# Calculated formation energy, density and volume per atom of crystals that contain phosphorus

This section collects formation energy, density and volume per atom for 14 crystals that contain phosphorus. The values are results of PET-OMat-S calculations carried out with UPET 0.3.1. Only the mean atomic mass is not a calculated quantity here. It is fixed by the formula.

```
crystal,structure,formation energy (eV/atom),mean atomic mass (u),density (g/cm³),volume per atom (Å³)
AlGaPN,Pmn2_1,-0.4614,35.42,3.8,15.651
CuAuP,P4/nmm,0.2272,97.16,10.0,16.176
TaNb2AsP2,Cm,-0.8427,83.94,8.4,16.632
In4PN3,Pm,0.0726,66.53,6.0,18.378
NaZnP,P4/nmm,-0.4174,39.78,3.5,19.093
Al3Ga2As2P3,Cm,-0.4861,46.32,3.5,21.916
AlGa5SbP5,P3m1,-0.3606,54.35,4.1,22.226
Ga5InAs3P3,P31m,-0.3234,65.09,4.7,23.192
CsRe2P2,I4/mmm,-0.2148,113.46,8.1,23.204
Al5InAs4P2,Pmm2,-0.4636,50.95,3.6,23.485
Ga3SbAsP,Pm,-0.2618,72.80,4.9,24.676
Ga6Sb2As3P,P1,-0.2594,76.47,5.0,25.220
Al2SbP,P3m1,-0.3043,51.67,3.4,25.251
Hg2PBr,R3m,-0.1393,128.01,6.7,31.588
```

There is a general tendency for the density to be higher in crystals whose mean atomic mass is higher. An exception is found in Al2SbP and AlGaPN. The mean atomic mass is 51.67 u for Al2SbP and 35.42 u for AlGaPN, so Al2SbP has the higher mean atomic mass, while its density, 3.4 g/cm³, is lower than that of AlGaPN, 3.8 g/cm³. Although the atoms of Al2SbP are heavier than those of AlGaPN, Al2SbP is the less dense of the two. This follows from the volume per atom, which is 25.251 Å³ for Al2SbP and 15.651 Å³ for AlGaPN. Since density is mean atomic mass over volume per atom, the larger volume outweighs the heavier atoms. The comparison of Hg2PBr with CuAuP also runs against the tendency. Although the mean atomic mass of Hg2PBr is higher (128.01 u against 97.16 u), its density of 6.7 g/cm³ is lower than the 10.0 g/cm³ found for CuAuP. The heavier atoms of Hg2PBr would by themselves make it denser than CuAuP. However, its volume per atom of 31.588 Å³, compared with 16.176 Å³ for CuAuP, is large enough that Hg2PBr ends up less dense. Density is the ratio of mass to volume, so this accounts for the difference completely. Crystals that contain aluminium, of which there are 5, show a mean density of 3.7 g/cm³, while the other crystals average 6.4 g/cm³.